# Gallium vacancies in crystals that contain gallium: defect formation energy and maximum gap near the Fermi level

None of the values in this table are measured. The defect formation energy and maximum gap near the Fermi level of these 12 gallium vacancies in crystals that contain gallium come from r2SCAN calculations carried out in VASP.

| crystal | crystal structure | defect | defect formation energy (eV) | max. gap near the Fermi level (eV) |
|---|---|---|---|---|
| Al3GaSbAs3 | R3m | Ga vacancy, cell of 31 atoms | 3.5 | 0.841 |
| GaAlN2 | Cm | Ga vacancy (site 1 of 3), cell of 35 atoms | 7.4 | 2.104 |
| Sc3Ga2InN6 | Cm | Ga vacancy (site 2 of 2), cell of 23 atoms | 6.3 | 1.934 |
| Ga3As2P | I-4m2 | Ga vacancy (next to 2 As and 2 P), cell of 29 atoms | 4.2 | 1.259 |
| GaIn3SbP3 | R3m | Ga vacancy, cell of 31 atoms | 2.8 | 0.530 |
| GaAs | R-3m | Ga vacancy, cell of 27 atoms | 1.9 | 0.260 |
| AlGa3P2N2 | Cm | Ga vacancy (next to 2 N), cell of 31 atoms | 3.7 | 0.636 |
| Al2Ga2SnO8 | C2/m | Ga vacancy, cell of 38 atoms | 10.4 | 2.495 |
| K2Ga3 | I4/mmm | Ga vacancy (5-fold site), cell of 29 atoms | 1.0 | 0.335 |
| Al2GaInN4 | I-4 | Ga vacancy, cell of 31 atoms | 7.4 | 1.147 |
| ZnGa2S4 | I-4 | Ga vacancy (site 2 of 2), cell of 34 atoms | 5.7 | 2.333 |
| Ga2InP3 | I-4m2 | Ga vacancy, cell of 29 atoms | 4.9 | 1.533 |

On the whole, defect formation energy and maximum gap near the Fermi level move in the same direction here. Crystals with a higher defect formation energy mostly show a larger maximum gap near the Fermi level. The Ga vacancy in Al2GaInN4 and the Ga vacancy in ZnGa2S4 run against this: the Ga vacancy in Al2GaInN4 has the higher defect formation energy (7.4 eV against 5.7 eV), yet its maximum gap near the Fermi level is smaller (1.147 eV against 2.333 eV).